Calculated quantities: surface energy and mean nearest-neighbour distance. Set: 6 films with (110) faces. Method: CHGNet 0.3.0+D3(BJ). Program: the chgnet package.

```
crystal        crystal structure    film  surface energy (J/m²)  mean nearest-neighbour distance (Å)
LiAgTe(110)         half-Heusler   6.9 Å                  0.449                                 2.75
AlSb(110)            zinc blende  13.1 Å                  0.534                                 2.63
MgSiAs2(110)               I-42d  12.6 Å                  0.669                                 2.39
TaBiO4(110)             I4_1/amd   5.3 Å                  0.719                                 1.93
BeSe(110)            zinc blende   9.0 Å                  0.720                                 2.15
Sc2Si2O7(110)               C2/m   5.0 Å                  0.990                                 1.71
```

In general, where the surface energy is higher, the mean nearest-neighbour distance is smaller. BeSe(110) and TaBiO4(110) deviate from this tendency. BeSe(110) has the higher surface energy of the two (0.720 J/m² against 0.719 J/m²), yet its mean nearest-neighbour distance is larger than that of TaBiO4(110) (2.15 Å against 1.93 Å). The largest value of mean nearest-neighbour distance is found for LiAgTe(110), the smallest for Sc2Si2O7(110). The two values are 2.75 Å and 1.71 Å.